Crystals that contain platinum compared by volume per atom, shear modulus and elastic constant C12

For 7 crystals that contain platinum, volume per atom, shear modulus and elastic constant C12 were calculated with PET-OMat-S, using UPET. The results are collected below.

```
crystal,structure,volume per atom (Å³),shear modulus (GPa),C12 (GPa)
Fe5Ni3Pt2,P4/mmm,12.2,97.6,48
Ag4Pt,R-3m,17.1,33.8,90
Fe3Pd3Pt2,P-4m2,14.3,62.3,130
Co3Pd3Pt2,P4mm,13.9,75.7,146
NiPtGe,I-4m2,15.4,32.9,156
Mn3FePt12,P4/mmm,15.1,75.9,159
Al3CoPtRu,P4mm,13.3,87.1,159
```

Compared crystal by crystal, volume per atom and elastic constant C12 follow no recognizable pattern.